Surface energy, mean nearest-neighbour distance and work function, calculated with PBE in GPAW, for 15 films that contain carbon. Values are below.

| crystal | crystal structure | film | surface energy (J/m²) | mean nearest-neighbour distance (Å) | work function (eV) |
|---|---|---|---|---|---|
| Si3GeC2(100) | Imm2 | 4.9 Å | 1.6 | 1.96 | 5.138 |
| Si3C(100) | Fmm2 | 5.1 Å | 1.4 | 1.89 | 4.837 |
| Si3Ge4C(11-20) | P3m1 | 5.7 Å | 0.7 | 2.24 | 4.754 |
| WSiC2(11-20) | R3m | 9.3 Å | 1.9 | 1.91 | 4.613 |
| SiGe4C3(11-20) | P3m1 | 6.7 Å | 0.7 | 1.94 | 4.537 |
| SiGeC(010) | C2/m | 6.9 Å | 1.1 | 1.79 | 4.440 |
| SiGePbC(11-20) | R3m | 7.7 Å | 0.8 | 2.06 | 4.200 |
| NbWMoC3(010) | Amm2 | 4.4 Å | 3.1 | 2.09 | 4.146 |
| Mo2C(11-20) | P-3m1 | 6.1 Å | 3.0 | 2.06 | 4.067 |
| Ta2NbC3(001) | I4/mmm | 20.2 Å | 1.4 | 2.20 | 3.755 |
| TiTaNbC3(110) | I4mm | 8.9 Å | 1.5 | 2.12 | 3.716 |
| HfTaNbC3(110) | I4mm | 9.1 Å | 1.4 | 2.17 | 3.475 |
| NbC(001) | rock salt | 4.5 Å | 1.6 | 2.13 | 3.322 |
| HfTaC2(110) | P4/mmm | 4.6 Å | 1.8 | 2.21 | 3.122 |
| Y2C(11-20) | R-3m | 9.0 Å | 1.3 | 2.34 | 2.751 |

Most crystals here follow one pattern. The larger the mean nearest-neighbour distance, the smaller the work function. A few break it. Si3Ge4C(11-20) and Mo2C(11-20) go against this. Mean nearest-neighbour distance: 2.24 Å for Si3Ge4C(11-20), 2.06 Å for Mo2C(11-20). Work function: 4.754 eV for Si3Ge4C(11-20), 4.067 eV for Mo2C(11-20). So Si3Ge4C(11-20) has the larger mean nearest-neighbour distance but the larger work function. 7 crystals contain silicon. Their mean work function is 4.646 eV. The others average 3.544 eV.